### Results for nitrogen vacancies: defect formation energy, maximum shift of a host atom and outward shift of the neighbours

The table lists the defect formation energy, maximum shift of a host atom and outward shift of the neighbours of 13 nitrogen vacancies, calculated with PET-OMAD-S in UPET.

| crystal | crystal structure | defect | defect formation energy (eV) | max. shift of a host atom (Å) | mean outward shift of neighbours (Å) |
|---|---|---|---|---|---|
| Ge3Sn3N8 | P-6 | N vacancy (next to 2 Ge and 1 Sn), cell of 27 atoms | 1.6 | 0.44 | −0.1 |
| ZrHfN2 | P-6m2 | N vacancy, cell of 35 atoms | 3.3 | 0.06 | 0.0 |
| Hf2Ti3N5 | I4/mmm | N vacancy (next to 5 Hf and 1 Ti), cell of 49 atoms | 3.4 | 0.05 | 0.0 |
| SiGe5N8 | F-43m | N vacancy (next to 3 Ge and 1 Si), cell of 27 atoms | 3.0 | 0.06 | 0.0 |
| Ta4NbN5 | P-6m2 | N vacancy (site 3 of 3), cell of 39 atoms | 4.2 | 0.03 | 0.0 |
| WMo3N4 | P-3m1 | N vacancy (next to 6 Mo), cell of 31 atoms | 1.6 | 0.07 | 0.0 |
| In2PN | P3m1 | N vacancy, cell of 35 atoms | 0.5 | 0.62 | 0.0 |
| AlIn2As2N | Imm2 | N vacancy, cell of 29 atoms | 0.4 | 0.73 | 0.1 |
| ZrTi4N5 | C2/m | N vacancy (next to 6 Ti), cell of 29 atoms | 2.9 | 0.10 | 0.1 |
| TaNb3N4 | Imm2 | N vacancy (next to 5 Nb and 1 Ta), cell of 31 atoms | 2.3 | 0.03 | 0.0 |
| TaNb4N5 | P-6m2 | N vacancy (site 2 of 3), cell of 39 atoms | 3.7 | 0.02 | 0.0 |
| VMoN2 | P-3m1 | N vacancy, cell of 35 atoms | 2.5 | 0.07 | 0.0 |
| Al6PN5 | P3m1 | N vacancy (site 2 of 5), cell of 35 atoms | 5.3 | 0.07 | 0.0 |

A tendency was seen for the maximum shift of a host atom to be smaller in crystals with a higher defect formation energy. The trend was broken by the N vacancy in Al6PN5 and the N vacancy in TaNb3N4: although the defect formation energy was higher for the N vacancy in Al6PN5 (5.3 eV) than for the N vacancy in TaNb3N4 (2.3 eV), the maximum shift of a host atom of the N vacancy in Al6PN5 was larger, at 0.07 Å against 0.03 Å. Among these crystals, the defect formation energy reached its maximum of 5.3 eV for the N vacancy in Al6PN5 and its minimum of 0.4 eV for the N vacancy in AlIn2As2N.

Each defect was neutral, and its energy was computed for atoms exchanged with the pure elements.